Crystals of three elements: calculated mean nearest-neighbour distance, density and formation energy

Calculated values of the mean nearest-neighbour distance, density and formation energy are presented for 14 crystals of three elements. The calculations were carried out with SIESTA 5.4.2 at the vdW-DF-cx level.

| crystal | mean nearest-neighbour distance (Å) | density (g/cm³) | formation energy (eV/atom) |
|---|---|---|---|
| La2SO2 (P-3m1) | 2.5345 | 5.84 | −3.40 |
| Sc2Br3Cl3 (R3) | 2.5404 | 3.41 | −2.43 |
| MgGeO2 (P4mm) | 2.0276 | 3.57 | −1.76 |
| Rb3TaO8 (I-42m) | 1.8871 | 4.66 | −1.69 |
| ScB2N3 (Cm) | 1.5878 | 3.53 | −1.36 |
| HfPbN2 (P4/nmm) | 2.1346 | 10.67 | −1.07 |
| Ba3SiSe (P3m1) | 3.2813 | 4.56 | −0.95 |
| GaCuBr4 (C2/m) | 2.5773 | 5.06 | −0.88 |
| TaNbS5 (Amm2) | 2.3799 | 4.28 | −0.80 |
| InB3N4 (P-43m) | 1.7141 | 5.20 | −0.56 |
| ZrPdPb2 (P4/nmm) | 2.9459 | 11.36 | −0.26 |
| LiInGe (half-Heusler) | 2.7561 | 5.01 | −0.25 |
| Cr4Te3Se (P4mm) | 2.5310 | 6.61 | 0.07 |
| SnB4C2 (R3m) | 1.7764 | 4.65 | 0.74 |

Of the crystals considered, Ba3SiSe has the largest mean nearest-neighbour distance, at 3.2813 Å, whereas ScB2N3 has the smallest, at 1.5878 Å. Within this set, the density shows no evident dependence on the mean nearest-neighbour distance.